Listed are 6 sheets that contain molybdenum. For each, minimum direct gap, electron affinity and ionisation energy were calculated with HSE06@PBE, using GPAW 26.7.0. Crystal structures were relaxed with rVV10 before these calculations.

```
crystal          form  minimum direct gap (eV)  electron affinity (eV)  ionisation energy (eV)
MoS2         2 layers                    2.201                    3.89                    5.69
W2MoS6   single layer                    2.290                    3.70                    5.99
MoSe2        2 layers                    1.933                    3.64                    5.29
WMoSe4       2 layers                    1.743                    3.58                    5.26
MoTe2    single layer                    1.546                    3.42                    4.97
WMoTe4   single layer                    1.497                    3.38                    4.87
```

The largest electron affinity in the table is that of MoS2 (3.89 eV), the smallest that of WMoTe4 (3.38 eV). The data show a general tendency for electron affinity to increase as ionisation energy increases. One exception: ionisation energy is 5.99 eV for W2MoS6 and 5.69 eV for MoS2, while electron affinity is 3.70 eV for W2MoS6 and 3.89 eV for MoS2, so the electron affinity of W2MoS6 is smaller despite its higher ionisation energy.